# A look at substitution energy and density of states near the Fermi level across copper-doped crystals

This table lists substitution energy and density of states near the Fermi level for 7 copper-doped crystals, all calculated with LDA in VASP 6.6.1.

| crystal | crystal structure | defect | substitution energy (eV) | DOS within 0.4 eV of the Fermi level (states/eV per atom) |
|---|---|---|---|---|
| CoNi3Si8 | Pmmm | Cu-doped, cell of 24 atoms | 2.06 | 0.25 |
| LiAg7 | Fm-3m | Cu-doped, cell of 32 atoms | 0.26 | 0.28 |
| CoO | R-3m | Cu-doped, cell of 28 atoms | 0.54 | 0.91 |
| LaNiBN | P4/nmm | Cu-doped, cell of 32 atoms | 0.95 | 0.39 |
| Ni | fcc | Cu-doped, cell of 27 atoms | 0.17 | 1.53 |
| TiCoNiSi6 | I4mm | Cu-doped, cell of 36 atoms | 1.57 | 0.30 |
| FeNiPt2 | P4/mmm | Cu-doped, cell of 32 atoms | 0.17 | 1.08 |

- Crystals with a higher density of states near the Fermi level mostly have a lower substitution energy.
- Cu-doped LaNiBN and Cu-doped LiAg7 don't follow the trend. The density of states near the Fermi level of Cu-doped LaNiBN is 0.39 states/eV per atom, that of Cu-doped LiAg7 0.28 states/eV per atom, yet Cu-doped LaNiBN has the higher substitution energy: 0.95 eV against 0.26 eV.
- Averaged over the 3 crystals that contain cobalt, substitution energy comes to 1.39 eV. For all the others it's 0.39 eV.

All defects are taken as neutral. Their energies refer to exchanging atoms with the pure elements.